Refractive index, mean nearest-neighbour distance and band gap of crystals that contain oxygen

For 7 crystals that contain oxygen, the refractive index, mean nearest-neighbour distance and band gap below were computed with BLYP using the unnamed plane-wave code. Unlike the other columns, the mean atomic mass is fixed by the formula.

```
crystal,structure,long-wavelength refractive index,mean nearest-neighbour distance (Å),mean atomic mass (u),band gap (eV)
ZrHf3O8,P-42m,2.25,2.07,62.89,4.418
ZrO2,I4_1/amd,2.09,2.10,41.07,3.854
Hf3SnO8,P-43m,2.26,2.09,65.18,3.676
LaAgO2,P6_3/mmc,2.12,2.18,69.69,2.832
LiTaO3,cubic perovskite,2.26,2.16,47.18,2.362
KLiTa2O6,Fm-3m,2.29,2.18,50.39,2.244
KTaO3,cubic perovskite,2.32,2.20,53.61,2.140
```

Of all entries, KTaO3 has the highest refractive index, at 2.32, while ZrO2 has the lowest, at 2.09. Where the band gap is larger, the refractive index tends to be lower.

Compare ZrHf3O8 and ZrO2: the band gap is 4.418 eV against 3.854 eV, so larger for ZrHf3O8, but the refractive index of ZrHf3O8, 2.25, is higher than the 2.09 of ZrO2. Mean refractive index: 2.29 for the 3 crystals that contain tantalum, 2.18 for the rest.